Below are r2SCAN results for 6 crystals of space group P-6. The calculations were run in the unnamed code and give the effective electron mass, minimum direct gap and density of each crystal.

| crystal | electron mass (mₑ) | minimum direct gap (eV) | density (g/cm³) |
|---|---|---|---|
| Ba3SrH6Se12N2 | 0.490 | 0.5 | 4.270 |
| V3In3N8 | 2.188 | 1.0 | 4.865 |
| Ge3Sn3N8 | 0.176 | 1.2 | 5.692 |
| Sc3V3N8 | 2.053 | 1.3 | 3.286 |
| Hf3Sn3N8 | 0.323 | 1.6 | 7.092 |
| Hf3Si3N8 | 0.442 | 2.8 | 6.460 |

The density of Hf3Sn3N8 is the highest in this set, at 7.092 g/cm³. At the other end, Sc3V3N8 has a density of 3.286 g/cm³. The density generally decreases with increasing effective electron mass. This holds for most, though not necessarily all, of the crystals. V3In3N8 and Ba3SrH6Se12N2 run against this trend. V3In3N8 has the larger effective electron mass (2.188 mₑ against 0.490 mₑ). Yet its density is higher, at 4.865 g/cm³ against 4.270 g/cm³.